Below are 6 point defects in crystals that contain tin with their maximum atomic spin moment and density of states near the Fermi level. All values were calculated with r2SCAN in VASP.

```
crystal     crystal structure                                                      defect  max. spin moment of an atom (μB)  DOS within 0.4 eV of the Fermi level (states/eV per atom)
Mn3Sn                P6_3/mmc                                  Ga-doped, cell of 24 atoms                             3.748                                                        0.8
LiPd2Sn               Heusler                                  Co-doped, cell of 32 atoms                             1.757                                                        0.4
Sn                    diamond                                                    12.5% Fe                             3.222                                                        0.4
MnPtSn           half-Heusler                                                      25% Ir                             4.055                                                        0.6
Mn2AlGaSn2               P4mm  Sn vacancy (next to 4 Al, 1 Ga and 4 Mn), cell of 23 atoms                             3.553                                                        0.5
AuSn                NiAs type                                                    6.25% Ti                             1.191                                                        0.4
```

- MnPtSn with 25% Ir has the largest maximum atomic spin moment in the table, at 4.055 μB, and AuSn with 6.25% Ti the smallest, at 1.191 μB.
- If you compare two crystals, the one with the higher density of states near the Fermi level usually has the larger maximum atomic spin moment as well.
- Take Ga-doped Mn3Sn and MnPtSn with 25% Ir, which do not fit: the density of states near the Fermi level of Ga-doped Mn3Sn is higher (0.8 states/eV per atom, against 0.6 states/eV per atom for MnPtSn with 25% Ir), whilst its maximum atomic spin moment is smaller (3.748 μB, against 4.055 μB).
- The mean maximum atomic spin moment is 3.785 μB for the 3 crystals that contain manganese and 2.057 μB for all the others.